**Crystals of three elements: volume per atom, density and minimum optical phonon frequency**

We list below the volume per atom, density and minimum optical phonon frequency of 8 crystals of three elements. None of these numbers is measured: all come from Stillinger-Weber calculations run in LAMMPS.

\begin{tabular}{lrrrr}
\hline
crystal & structure & volume per atom (Å³) & density (g/cm³) & min. optical phonon at Γ (cm⁻¹) \\
\hline
Zn5SeS4 & R3m & 20.434 & 4.3 & 46.8 \\
Zn4TeS3 & P3m1 & 22.195 & 4.5 & 55.1 \\
Zn2SeS & P6\_3mc & 21.425 & 4.7 & 60.7 \\
Cd3HgS4 & P3m1 & 24.910 & 5.6 & 51.3 \\
Cd5HgSe6 & P3m1 & 27.758 & 6.2 & 30.7 \\
CdHg3S4 & P3m1 & 25.055 & 7.0 & 40.9 \\
ZnHg3Te4 & Amm2 & 32.283 & 7.6 & 39.6 \\
Hg2TeSe & R3m & 30.837 & 8.2 & 41.2 \\
\hline
\end{tabular}

As a rule of thumb, a larger volume per atom goes with a lower minimum optical phonon frequency in this table, with some exceptions. Zn4TeS3 and Zn5SeS4 go against this. Although Zn4TeS3 has the larger volume per atom of the two (22.195 Å³ and 20.434 Å³), its minimum optical phonon frequency of 55.1 cm⁻¹ is higher than the 46.8 cm⁻¹ of Zn5SeS4. Averaged over the 5 crystals that contain sulfur, the minimum optical phonon frequency is 51.0 cm⁻¹, compared with 37.2 cm⁻¹ for the remaining crystals.